**Band gap, electron affinity and ionisation energy of films with (11-20) faces**

This table holds the calculated band gap, electron affinity and ionisation energy of 6 films with (11-20) faces. The calculations were done in VASP at the PBEsol level.

```
crystal         crystal structure             film  band gap (eV)  electron affinity (eV)  ionisation energy (eV)
KNaI2(11-20)                 R-3m            4.7 Å            3.7                    1.97                    5.66
BaSrPI(11-20)                 R3m            9.2 Å            1.3                    1.98                    3.29
GeSiC2(11-20)                 R3m  6.3 Å, H-capped            2.5                    2.40                    4.86
ZnTe(11-20)              wurtzite            8.6 Å            2.1                    3.24                    5.36
Mg2AsCl(11-20)                R3m           10.9 Å            0.7                    3.81                    4.54
CdSnO3(11-20)                 R-3           11.0 Å            1.1                    5.79                    6.89
```

On the whole, a larger electron affinity tends to come with a smaller band gap. An exception: GeSiC2(11-20) has an electron affinity of 2.40 eV and BaSrPI(11-20) one of 1.98 eV, so the electron affinity of GeSiC2(11-20) is larger. Even so, the band gap of GeSiC2(11-20) (2.5 eV) is larger than that of BaSrPI(11-20) (1.3 eV). The band gap is largest for KNaI2(11-20) (3.7 eV) and smallest for Mg2AsCl(11-20) (0.7 eV).